### Crystals that contain bismuth: calculated density, elastic constant C11 and Debye temperature

For 11 crystals that contain bismuth I calculated the density, elastic constant C11 and Debye temperature with MACE-MPA-0, running the calculations in MACE 0.3.16. The results are in the table that follows. Not all of these crystals are known to be makeable, and calculations of this kind cannot settle that. Some exist only on paper.

| crystal | density (g/cm³) | C11 (GPa) | elastic Debye temperature (K) |
|---|---|---|---|
| BaSrMg4Bi4 (P-3m1) | 5.716 | 64 | 193.1 |
| GaBiO4 (P3_121) | 5.755 | 38 | 122.3 |
| AlInBi2 (R3m) | 6.425 | 49 | 129.6 |
| Ba2NbBiO6 (P4/mmm) | 6.818 | 216 | 353.0 |
| ScAlBi2O6 (P-6m2) | 6.949 | 165 | 348.3 |
| Be2GeSnBi4 (I-4) | 7.334 | 55 | 141.9 |
| AgSnBi (R-3m) | 7.993 | 35 | 104.9 |
| MgZrBi2 (R-3m) | 8.051 | 83 | 173.9 |
| Zn4Bi3Sb (P-6m2) | 8.492 | 56 | 118.4 |
| YNiBi (half-Heusler) | 8.613 | 176 | 285.5 |
| Lu2BiP (R-3m) | 9.826 | 107 | 223.1 |

As a tendency, the elastic constant C11 and the Debye temperature rise together in this table. The tendency does not hold for Zn4Bi3Sb and AlInBi2. The elastic constant C11 of Zn4Bi3Sb is 56 GPa and that of AlInBi2 is 49 GPa, but the Debye temperature of Zn4Bi3Sb, 118.4 K, is lower than the 129.6 K of AlInBi2.